## Calculated elastic constant C44, formation energy, minimum optical phonon frequency and lattice parameter a of crystals of the Cu3Au type

The following table contains calculated values of the elastic constant C44, formation energy, minimum optical phonon frequency and lattice parameter a for 10 crystals of the Cu3Au type. The calculations were performed in UPET with PET-MAD-S 1.6.

<table>
<tr><th>crystal</th><th>C44 (GPa)</th><th>formation energy (eV/atom)</th><th>min. optical phonon at Γ (cm⁻¹)</th><th>a (Å)</th></tr>
<tr><td>NbIr3</td><td>236.44</td><td>-0.67</td><td>126.29</td><td>3.901</td></tr>
<tr><td>HfIr3</td><td>220.00</td><td>-0.85</td><td>114.63</td><td>3.945</td></tr>
<tr><td>TiAl3</td><td>77.64</td><td>-0.41</td><td>277.68</td><td>3.959</td></tr>
<tr><td>Ti3Sn</td><td>64.93</td><td>-0.32</td><td>171.02</td><td>4.158</td></tr>
<tr><td>Al3Cu</td><td>38.60</td><td>-0.06</td><td>114.41</td><td>3.871</td></tr>
<tr><td>ThSn3</td><td>34.97</td><td>-0.45</td><td>64.63</td><td>4.708</td></tr>
<tr><td>InAg3</td><td>31.18</td><td>-0.03</td><td>92.84</td><td>4.194</td></tr>
<tr><td>LaSn3</td><td>24.85</td><td>-0.59</td><td>45.37</td><td>4.772</td></tr>
<tr><td>NaIn3</td><td>15.88</td><td>-0.17</td><td>65.25</td><td>4.649</td></tr>
<tr><td>NaCd3</td><td>14.26</td><td>-0.07</td><td>66.89</td><td>4.496</td></tr>
</table>

A tendency is apparent: where the elastic constant C44 is higher, the minimum optical phonon frequency is usually higher as well. This does not hold for NbIr3 and TiAl3. The elastic constant C44 is 236.44 GPa for NbIr3 and 77.64 GPa for TiAl3, whereas the minimum optical phonon frequency is 126.29 cm⁻¹ for NbIr3 and 277.68 cm⁻¹ for TiAl3, so that the minimum optical phonon frequency of NbIr3 is lower. At 236.44 GPa, the elastic constant C44 of NbIr3 is the highest in this set. That of NaCd3, at 14.26 GPa, is the lowest.